### A survey of crystals of space group P4/mmm by calculated maximum atomic spin moment and formation energy

The table below collects the calculated maximum atomic spin moment and formation energy of 7 crystals of space group P4/mmm, obtained with PBE in VASP 6.6.1. Mean atomic masses are taken from the formula rather than from the calculations.

| crystal | max. spin moment of an atom (μB) | formation energy (eV/atom) | mean atomic mass (u) |
|---|---|---|---|
| CoCu5 | 1.65 | 0.06 | 62.78 |
| Fe7Co4Pd3 | 3.03 | −0.04 | 67.56 |
| TaAl4Co15 | 1.69 | −0.20 | 58.64 |
| Al2Fe | 1.02 | −0.31 | 36.60 |
| YMnGa3 | 2.94 | −0.40 | 70.60 |
| KGdIr2Se6 | 6.74 | −0.52 | 105.46 |
| SrEuSe2 | 6.61 | −2.04 | 99.38 |

Where the mean atomic mass is higher, the maximum atomic spin moment is usually larger too. Against this tendency, CoCu5 has a higher mean atomic mass than TaAl4Co15 (62.78 u against 58.64 u) but a smaller maximum atomic spin moment (1.65 μB against 1.69 μB).

Averaged over the 3 crystals that contain cobalt, the maximum atomic spin moment comes to 2.12 μB, while the others average 4.33 μB. At the top of the range in maximum atomic spin moment stands KGdIr2Se6 with 6.74 μB, while Al2Fe, with 1.02 μB, sits at the bottom.